For 18 crystals of space group R-3m, I calculated the formation energy, mean nearest-neighbour distance and density with PBE in VASP, and the results are in the table below.

```
crystal	formation energy (eV/atom)	mean nearest-neighbour distance (Å)	density (g/cm³)
ScAgF4	-2.8841	2.1767	4.63
LuYSe2F2	-2.8471	2.5786	6.08
Cs2BrF	-2.2180	3.2726	3.97
YSc6N7	-1.8639	2.2813	4.52
Zr4Ti2NbN7	-1.6146	2.2269	6.89
Cs4VBiCl12	-1.5199	2.7528	3.26
Ti5Al2C3	-0.7906	2.2618	4.13
Ca4Ag2PbBi	-0.5556	3.2452	5.89
CdPb3Se4	-0.5418	3.0248	7.69
Cd7Se5S2	-0.4757	2.8269	6.46
Al3In2N5	-0.4698	2.1305	6.16
Ce2Zn17	-0.2230	2.6555	7.36
Ca2Hg3Si	-0.2178	3.1166	8.05
AuSbTe2	-0.0597	2.9910	8.57
Al2Cu3Ag3	-0.0447	2.5686	7.84
NaInH4	0.2499	2.0547	3.38
NiCu5	0.4081	2.3798	7.39
GaBiN2	0.5667	2.3068	9.51
```

No clear link shows up between the mean nearest-neighbour distance and the density in this set. Take Ti5Al2C3 and GaBiN2. Their mean nearest-neighbour distance is almost equal (2.2618 Å against 2.3068 Å), while their density differs clearly (4.13 g/cm³ against 9.51 g/cm³). Of all the crystals here, Cs2BrF has the largest mean nearest-neighbour distance (3.2726 Å) and NaInH4 the smallest (2.0547 Å).